Table of Fermi velocity, density and mean nearest-neighbour distance, crystals that contain copper

For 10 crystals that contain copper, the Fermi velocity, density and mean nearest-neighbour distance were calculated with r2SCAN using VASP 6.6.1. The results are collected in the following table. The column for mean atomic mass requires no calculation of the kind described above. It is determined by the formula.

```
crystal,structure,mean Fermi velocity (×10⁵ m/s),density (g/cm³),mean nearest-neighbour distance (Å),mean atomic mass (u)
TaCu,WC type,5.1,13.3,2.77,122.2
Cu3Pt,C2/m,7.2,12.7,2.56,96.4
Cu3Ag,C2/m,10.7,9.5,2.57,74.6
InCuAg,I4mm,12.6,9.4,2.73,95.4
GaCu2Ag,P4/mmm,11.0,9.2,2.57,76.2
CuAgSn,I4mm,10.7,9.0,2.76,96.7
InCu2,P6/mmm,11.8,9.0,2.58,80.6
Nb3Cu,Cu3Au type,3.8,8.6,2.86,85.6
CuAuBr2,R-3m,2.5,8.2,2.72,105.1
AlCu2Ag,Heusler,13.1,8.0,2.61,65.5
```

In most cases, a crystal with a higher Fermi velocity has a lower mean atomic mass. InCuAg and Cu3Ag run against this tendency. InCuAg has the higher Fermi velocity of the two (12.6 ×10⁵ m/s against 10.7 ×10⁵ m/s), yet its mean atomic mass is higher (95.4 u against 74.6 u).

Another exception concerns CuAgSn and Nb3Cu. Of the two, CuAgSn has the higher Fermi velocity, 10.7 ×10⁵ m/s as opposed to 3.8 ×10⁵ m/s. Its mean atomic mass, however, is higher than that of Nb3Cu, at 96.7 u against 85.6 u. The Fermi velocity ranges from 2.5 ×10⁵ m/s for CuAuBr2 to 13.1 ×10⁵ m/s for AlCu2Ag. Averaged over the 5 crystals that contain silver, the Fermi velocity is 11.6 ×10⁵ m/s. For the others the average is 6.1 ×10⁵ m/s.